Crystals that contain arsenic: formation energy, density and volume per atom

Calculations with PET-MAD-S 1.6, run in UPET 0.3.1, supplied the formation energy, density and volume per atom of the 13 crystals that contain arsenic collected in the table below. The mean atomic mass does not come from the calculations at all but simply from the composition in the formula.

```
crystal,formation energy (eV/atom),density (g/cm³),mean atomic mass (u),volume per atom (Å³)
Al3Ga2As3P2 (Imm2),-0.5788,3.85,51,21.86
CaBe2As2 (P-3m1),-0.7597,3.91,42,17.68
B3AsPN (P3m1),-0.0970,4.03,25,10.46
KSn2AsBr2 (P-6m2),-0.8506,4.56,85,31.01
AlBSbAs (Cm),0.0737,4.68,59,20.78
Ca3Ag3AsP2 (P-6),-0.8840,5.25,65,20.41
Ga4B2As3N3 (Cm),-0.0020,5.27,47,14.90
Ga7Sb5As2 (R3m),-0.2721,5.45,89,27.15
Zn3As2 (Pn-3m),-0.0559,5.73,69,20.05
In5As4N (R3m),-0.1827,5.76,89,25.60
BAs (NiAs type),1.1018,5.87,43,12.13
BiAs (wurtzite),0.1944,6.98,142,33.78
Nb4As3N (C2),-0.6330,7.89,76,16.05
```

Broadly speaking, a larger volume per atom goes hand in hand with a higher mean atomic mass in this table. Not every crystal follows suit. Although Al3Ga2As3P2 exceeds Nb4As3N in volume per atom, with 21.86 Å³ against 16.05 Å³, its mean atomic mass of 51 u is lower than that of Nb4As3N, which is 76 u. At one end of the range stands BiAs, whose volume per atom of 33.78 Å³ is the largest here. At the other end is B3AsPN, with 10.46 Å³.